The table below lists 7 crystals of space group Pmm2 with their Fermi velocity, volume per atom and density. All of these values come from PBEsol calculations run in GPAW 26.7.0.

| crystal | mean Fermi velocity (×10⁵ m/s) | volume per atom (Å³) | density (g/cm³) |
|---|---|---|---|
| TiVN2 | 2.16 | 9.0 | 5.9 |
| TiTaC2 | 2.76 | 11.0 | 9.5 |
| TaNbSiC | 2.89 | 14.2 | 9.2 |
| MnFePdPt | 3.35 | 13.8 | 12.4 |
| CrMoC2 | 4.03 | 9.2 | 7.8 |
| Li2HfTa | 4.53 | 18.6 | 8.3 |
| TiTaSi2 | 4.91 | 14.9 | 7.9 |

Of all the crystals here, Li2HfTa has the largest volume per atom, at 18.6 Å³, and TiVN2 has the smallest, at 9.0 Å³. Roughly speaking, the crystals that have the higher Fermi velocity are also the ones with the larger volume per atom, though there are exceptions. One pair that breaks the pattern is CrMoC2 and TaNbSiC. The Fermi velocity of CrMoC2 is 4.03 ×10⁵ m/s and that of TaNbSiC is 2.89 ×10⁵ m/s, yet the volume per atom of CrMoC2, 9.2 Å³, is smaller than the 14.2 Å³ of TaNbSiC. Averaged over the 4 crystals that contain tantalum, the volume per atom is 14.7 Å³. Over the remaining crystals it is 10.7 Å³.